Table of change in volume per atom and distance to the site's neighbours for point defects in crystals that contain tellurium

We calculated the change in volume per atom and distance to the site's neighbours of 16 point defects in crystals that contain tellurium with r2SCAN+D3(BJ), using VASP, and list them in the following table.

```json
[
  {"crystal": "Sb2Te2S", "crystal structure": "C2/m", "defect": "25% Bi", "change in volume (%)": -3.324, "mean distance to neighbours (Å)": 2.956},
  {"crystal": "WMoTeSe3", "crystal structure": "P3m1", "defect": "25% In", "change in volume (%)": 2.561, "mean distance to neighbours (Å)": 2.701},
  {"crystal": "BiSbTe3", "crystal structure": "P3m1", "defect": "3.7% As", "change in volume (%)": -1.611, "mean distance to neighbours (Å)": 3.058},
  {"crystal": "Hf2TeSe2S", "crystal structure": "P3m1", "defect": "11.1% Cl", "change in volume (%)": -0.105, "mean distance to neighbours (Å)": 2.722},
  {"crystal": "W4Te2Se3S3", "crystal structure": "P3m1", "defect": "Cl-doped, cell of 36 atoms", "change in volume (%)": -1.083, "mean distance to neighbours (Å)": 2.484},
  {"crystal": "Mo4Te2Se3S3", "crystal structure": "P3m1", "defect": "25% Sb", "change in volume (%)": 6.326, "mean distance to neighbours (Å)": 2.616},
  {"crystal": "Ga2TeSe", "crystal structure": "P-6m2", "defect": "Sb-doped, cell of 32 atoms", "change in volume (%)": -1.198, "mean distance to neighbours (Å)": 2.601},
  {"crystal": "Hf4TeSe7", "crystal structure": "P3m1", "defect": "Cl-doped, cell of 36 atoms", "change in volume (%)": -0.573, "mean distance to neighbours (Å)": 2.704},
  {"crystal": "HfTeS", "crystal structure": "P3m1", "defect": "P-doped, cell of 27 atoms", "change in volume (%)": -0.496, "mean distance to neighbours (Å)": 2.506},
  {"crystal": "In2TeSe", "crystal structure": "P-6m2", "defect": "25% As", "change in volume (%)": -2.460, "mean distance to neighbours (Å)": 2.577},
  {"crystal": "GaInTeSe", "crystal structure": "R3m", "defect": "As-doped, cell of 28 atoms", "change in volume (%)": -2.301, "mean distance to neighbours (Å)": 2.427},
  {"crystal": "Bi2Te3", "crystal structure": "R-3m", "defect": "Sb-doped, cell of 35 atoms", "change in volume (%)": -1.509, "mean distance to neighbours (Å)": 3.018},
  {"crystal": "AlGaIn2Te4", "crystal structure": "P3m1", "defect": "Si-doped, cell of 32 atoms", "change in volume (%)": -0.262, "mean distance to neighbours (Å)": 2.647},
  {"crystal": "W4Te5S3", "crystal structure": "Pm", "defect": "12.5% Ta", "change in volume (%)": 0.501, "mean distance to neighbours (Å)": 2.736},
  {"crystal": "Te", "crystal structure": "P3_221", "defect": "11.1% Sb", "change in volume (%)": -3.323, "mean distance to neighbours (Å)": 2.874},
  {"crystal": "PtTeSe", "crystal structure": "C2/m", "defect": "25% In", "change in volume (%)": 3.360, "mean distance to neighbours (Å)": 2.728}
]
```

Values of change in volume per atom range from −3.324 % for Sb2Te2S with 25% Bi to 6.326 % for Mo4Te2Se3S3 with 25% Sb. The values of change in volume per atom scatter without a clear dependence on distance to the site's neighbours. For Mo4Te2Se3S3 with 25% Sb and Sb-doped Ga2TeSe, the distance to the site's neighbours is almost the same, 2.616 Å and 2.601 Å, whereas the change in volume per atom is clearly different, 6.326 % and −1.198 %.